**Crystals that contain oxygen and their band gap and mean nearest-neighbour distance**

Below you will find 9 crystals that contain oxygen. Their band gap and mean nearest-neighbour distance were computed with PBEsol in SIESTA.

```
crystal	structure	band gap (eV)	mean nearest-neighbour distance (Å)
Si3GeO8	Pmmm	3.483	1.7921
WMoO6	Amm2	1.017	1.8030
NbVO4	Imm2	0.000	1.8604
SrCaCr2O5	Pmmm	0.000	2.0341
HfSnO4	P4/nbm	2.640	2.0567
BaSrTi2O6	P4/mmm	1.764	2.1211
BaTi2PbO6	Fm-3m	1.828	2.1384
Na2LaYO4	C2/m	3.852	2.3508
MoSO	half-Heusler	0.000	2.3664
```

We do not see any clear link between band gap and mean nearest-neighbour distance for these crystals.

Keep in mind that not every crystal listed here has necessarily been made. Some are known only from calculations, and these calculations cannot show whether they can be made.